For 13 crystals that contain germanium, the Fermi velocity, density and density of states near the Fermi level were calculated with PW91 using GPAW 26.7.0, and the table gives the results. Unlike the other columns, the mean atomic mass follows directly from the formula.

| crystal | structure | mean Fermi velocity (×10⁵ m/s) | density (g/cm³) | mean atomic mass (u) | DOS within 0.2 eV of the Fermi level (states/eV per atom) |
|---|---|---|---|---|---|
| TiGe | P6_3/mmc | 3.26 | 4.63 | 60.2 | 0.29 |
| TaVGe2 | Pmm2 | 4.13 | 9.85 | 94.3 | 0.56 |
| GeSn | NiAs type | 9.78 | 6.35 | 95.7 | 0.52 |
| Ni2SiGe | Pmm2 | 5.77 | 7.18 | 54.5 | 0.32 |
| Ge3Sn | Fm-3m | 10.41 | 6.55 | 84.1 | 0.61 |
| SiGe | I-4m2 | 13.16 | 4.81 | 50.4 | 0.38 |
| CoGe | CsCl type | 3.64 | 8.67 | 65.8 | 0.65 |
| TaNbGe2 | Pmm2 | 6.00 | 10.14 | 104.8 | 0.40 |
| TiTaGe2 | Pmm2 | 5.45 | 9.32 | 93.5 | 0.48 |
| TaGe | P6_3/mmc | 3.90 | 9.47 | 126.8 | 0.84 |
| ZrTaGe2 | P4/mmm | 4.45 | 9.03 | 104.4 | 0.54 |
| ZrTaGe2 | Pmm2 | 5.45 | 9.48 | 104.4 | 0.49 |
| Fe3Ge | Cu3Au type | 2.54 | 8.23 | 60.0 | 0.73 |

The density ranges from 4.63 g/cm³ for TiGe to 10.14 g/cm³ for TaNbGe2. In most pairs, the crystal with the higher density also has the higher mean atomic mass.

The tendency fails for CoGe and GeSn. Although CoGe has the higher density, 8.67 g/cm³ against 6.35 g/cm³, its mean atomic mass of 65.8 u is lower than the 95.7 u of GeSn. The lower density of GeSn comes from its larger volume per atom, 25.037 Å³ compared with 12.594 Å³ for CoGe. This more than offsets its heavier atoms, because density is mass over volume per atom. The 6 crystals that contain tantalum have a mean density of 9.55 g/cm³, the others one of 6.63 g/cm³.